The table lists the surface energy and ionisation energy of 12 films with (11-20) faces, calculated with PBEsol in GPAW 26.7.0.

| crystal | crystal structure | film | surface energy (J/m²) | ionisation energy (eV) |
|---|---|---|---|---|
| YScAlN3(11-20) | P3m1 | 8.0 Å | 2.32 | 3.2 |
| CaSiGe(11-20) | R3m | 9.7 Å | 0.96 | 3.3 |
| SiGe2Pb(11-20) | R3m | 4.2 Å | 0.64 | 4.7 |
| Ge2Sn3C(11-20) | P3m1 | 8.1 Å | 0.59 | 4.4 |
| In2PN(11-20) | R3m | 3.8 Å | 0.52 | 5.3 |
| Mg3ZnS4(11-20) | P-6m2 | 10.6 Å | 0.52 | 5.6 |
| BaAg2S2(11-20) | P-3m1 | 8.6 Å | 0.49 | 4.0 |
| InTlS2(11-20) | P6_3/mmc | 9.6 Å | 0.45 | 4.7 |
| NaS(11-20) | P6_3/mmc | 8.9 Å | 0.42 | 4.0 |
| HgCdSe2(11-20) | P3m1 | 4.3 Å | 0.21 | 5.7 |
| CdHgTeS(11-20) | R3m | 8.7 Å | 0.19 | 5.4 |
| Mg2BrCl3(11-20) | P-6m2 | 8.6 Å | 0.06 | 6.7 |

The surface energy ranges from 0.06 J/m² for Mg2BrCl3(11-20) to 2.32 J/m² for YScAlN3(11-20). A higher surface energy mostly goes with a lower ionisation energy in these crystals. Counter to this, In2PN(11-20) combines a higher surface energy than NaS(11-20) (0.52 J/m² against 0.42 J/m²) with a higher ionisation energy (5.3 eV against 4.0 eV). A further exception is SiGe2Pb(11-20). Its surface energy of 0.64 J/m² is higher than the 0.49 J/m² of BaAg2S2(11-20), yet its ionisation energy of 4.7 eV is higher than the 4.0 eV of BaAg2S2(11-20).